This page collects transverse speed of sound, Young's modulus, density and mean nearest-neighbour distance for 11 crystals that contain platinum. All values come from MACE-MPA-0 calculations in MACE.

| crystal | structure | transverse speed of sound (km/s) | Young's modulus (GPa) | density (g/cm³) | mean nearest-neighbour distance (Å) |
|---|---|---|---|---|---|
| Cu3AgPt2 | Pm | 2.031 | 148.37 | 13.31 | 2.6277 |
| Co3PtRuSi10 | Imm2 | 2.227 | 83.53 | 5.95 | 2.3338 |
| NiCu2Pt | Pmm2 | 2.251 | 167.81 | 12.42 | 2.5526 |
| TiPt7Si8 | Pm | 2.385 | 170.39 | 11.16 | 2.4414 |
| PdPtSi2 | P2_1/m | 2.574 | 173.88 | 9.91 | 2.4374 |
| Pd3PtSi4 | Amm2 | 2.581 | 162.79 | 9.17 | 2.4466 |
| Fe3Ni5Pt4 | Pmmm | 2.634 | 240.86 | 13.24 | 2.6005 |
| CoPd6PtSi8 | Pm | 2.826 | 169.93 | 8.06 | 2.4088 |
| Co7Pd6Pt | P4/mmm | 2.879 | 234.97 | 11.00 | 2.6572 |
| Fe2Ni4PdPt | Pmm2 | 2.901 | 236.28 | 10.78 | 2.5480 |
| Ni12Pd2Pt | C2/m | 2.935 | 231.39 | 10.23 | 2.4922 |

Of all crystals in the table, Ni12Pd2Pt has the highest transverse speed of sound (2.935 km/s) and Cu3AgPt2 the lowest (2.031 km/s). Crystals with a higher transverse speed of sound mostly have a higher Young's modulus as well. One departure is seen for Ni12Pd2Pt, whose transverse speed of sound of 2.935 km/s is higher than the 2.634 km/s of Fe3Ni5Pt4, while its Young's modulus of 231.39 GPa is lower than the 240.86 GPa of Fe3Ni5Pt4. A further case is Pd3PtSi4, which has a higher transverse speed of sound than TiPt7Si8 (2.581 km/s and 2.385 km/s) but a Young's modulus that is lower than the one for TiPt7Si8 (162.79 GPa versus 170.39 GPa). On average, the transverse speed of sound comes to 2.783 km/s for the 6 crystals that contain palladium and to 2.306 km/s for the rest.